Band gap, ionisation energy and electron affinity in a set of films with (010) faces

Here we look at 11 films with (010) faces. Their band gap, ionisation energy and electron affinity were calculated with HSE06 in VASP and are given in the table. We took the crystal structures as relaxed beforehand with r2SCAN.

| crystal | crystal structure | film | band gap (eV) | ionisation energy (eV) | electron affinity (eV) |
|---|---|---|---|---|---|
| ScTaO4(010) | P-1 | 10.2 Å | 3.4 | 4.6 | 1.17 |
| ScAlN2(010) | Pna2_1 | 10.3 Å | 3.6 | 5.3 | 1.67 |
| Sc5GaN6(010) | C2/m | 9.4 Å | 2.1 | 4.0 | 1.98 |
| Si5Sn(010) | Imm2 | 5.9 Å, H-capped | 1.8 | 4.7 | 2.93 |
| Mg2TaN3(010) | C2/m | 9.2 Å | 1.5 | 5.1 | 3.59 |
| NbAlO4(010) | Pbcn | 16.9 Å | 4.2 | 7.9 | 3.73 |
| AlGaIn2P4(010) | Cm | 10.0 Å | 1.8 | 5.8 | 4.02 |
| In3SbAsP(010) | Cm | 6.5 Å | 1.0 | 5.3 | 4.23 |
| V2CdO6(010) | C2/m | 3.6 Å | 4.1 | 8.4 | 4.23 |
| ZnCdO2(010) | Cm | 5.1 Å | 2.4 | 6.7 | 4.27 |
| OsP2(010) | Pnnm | 17.7 Å | 1.3 | 6.0 | 4.72 |

V2CdO6(010) has the highest ionisation energy here, 8.4 eV, while Sc5GaN6(010) has the lowest ionisation energy, 4.0 eV. The electron affinity and the ionisation energy mostly rise together here. Not every pair fits. In3SbAsP(010) has an electron affinity of 4.23 eV and NbAlO4(010) one of 3.73 eV, so the electron affinity of In3SbAsP(010) is larger, but the ionisation energy of In3SbAsP(010) is lower: 5.3 eV, compared with 7.9 eV for NbAlO4(010). OsP2(010) and V2CdO6(010) are another exception: OsP2(010) has the larger electron affinity (4.72 eV against 4.23 eV), yet its ionisation energy is lower, at 6.0 eV compared with 8.4 eV. Taking only the 4 crystals that contain oxygen, we get a mean ionisation energy of 6.9 eV. The other crystals give 5.2 eV.